**Table of electron affinity and band gap for single layers**

The table lists the electron affinity and band gap of 9 single layers, calculated with rev-vdW-DF2 in CP2K. Lattice parameters and atomic positions were fixed at the values from a PBE+D3(BJ) relaxation.

```
crystal     electron affinity (eV)  band gap (eV)
ZrSnS4                        6.55           0.20
ZrHfSn2S8                     5.53           1.30
ZrHf2Se2S4                    5.29           0.83
ZrSe3                         5.20           0.24
PtS2                          4.62           1.80
In3Se2S                       4.56           1.61
As2Se3                        4.46           0.79
MoS2                          4.31           1.80
W2MoS6                        4.07           1.86
```

The largest band gap in the table belongs to W2MoS6 (1.86 eV), the smallest band gap to ZrSnS4 (0.20 eV). The band gap is usually smaller where the electron affinity is larger. Exceptions exist. One is ZrHfSn2S8, whose electron affinity of 5.53 eV is larger than the 5.20 eV of ZrSe3, while its band gap of 1.30 eV is larger than the 0.24 eV of ZrSe3. The mean band gap is 0.64 eV among the 4 crystals that contain zirconium and 1.57 eV among the rest.